The table below lists the minimum direct gaps of 9 crystals that contain lanthanum, which I calculated with PBE in VASP. All structures had been relaxed with PBEsol first, and the calculations here were done on those. Unlike the other columns, the mean atomic mass came from the formula alone.

| crystal | structure | minimum direct gap (eV) | mean atomic mass (u) |
|---|---|---|---|
| LaBO3 | Pnma | 4.84 | 39.54 |
| LaYO3 | R3c | 4.54 | 55.16 |
| La2ScInO6 | P2_1/c | 4.31 | 53.36 |
| La3YO6 | P3m1 | 3.99 | 60.16 |
| LaYAl2O6 | I-42m | 3.70 | 37.78 |
| NaLaZr2O6 | P4/mmm | 3.35 | 44.03 |
| La2Ti2O7 | Fd-3m | 2.85 | 44.14 |
| LaNb2AgO7 | I-4m2 | 0.88 | 49.51 |
| LaTiNO2 | Pmma | 0.76 | 46.56 |

The minimum direct gap ranged from 0.76 eV for LaTiNO2 up to 4.84 eV for LaBO3. Plotting the minimum direct gap against the mean atomic mass for these crystals gave no clear pattern.